The following table covers 12 crystals of space group I4/mmm and gives their Young's modulus and elastic constant C11 as calculated with EAM in LAMMPS.

```json
[
  {"crystal": "Fe2CoNi", "Young's modulus (GPa)": 122.80, "C11 (GPa)": 153.58},
  {"crystal": "Co4Cu3Ag", "Young's modulus (GPa)": 121.26, "C11 (GPa)": 161.89},
  {"crystal": "Ni5Au3", "Young's modulus (GPa)": 103.32, "C11 (GPa)": 185.59},
  {"crystal": "Ta8Co", "Young's modulus (GPa)": 153.98, "C11 (GPa)": 207.02},
  {"crystal": "Ag3Au5", "Young's modulus (GPa)": 93.97, "C11 (GPa)": 212.07},
  {"crystal": "Fe12PdPt3", "Young's modulus (GPa)": 110.42, "C11 (GPa)": 240.34},
  {"crystal": "Ni2PdPt", "Young's modulus (GPa)": 152.96, "C11 (GPa)": 250.00},
  {"crystal": "Ta8W", "Young's modulus (GPa)": 197.04, "C11 (GPa)": 277.45},
  {"crystal": "CoPd8", "Young's modulus (GPa)": 153.30, "C11 (GPa)": 291.21},
  {"crystal": "Ta2Mo5", "Young's modulus (GPa)": 272.00, "C11 (GPa)": 373.08},
  {"crystal": "Pd3Pt5", "Young's modulus (GPa)": 180.43, "C11 (GPa)": 375.95},
  {"crystal": "WMo8", "Young's modulus (GPa)": 329.89, "C11 (GPa)": 464.15}
]
```

At 329.89 GPa, the Young's modulus of WMo8 is the highest in the set. Ag3Au5 has the lowest, 93.97 GPa. In general, where the Young's modulus is higher, the elastic constant C11 is higher too. Compare Fe2CoNi and Ag3Au5. The Young's modulus of Fe2CoNi is higher, 122.80 GPa against 93.97 GPa, yet its elastic constant C11 of 153.58 GPa is lower than the 212.07 GPa of Ag3Au5.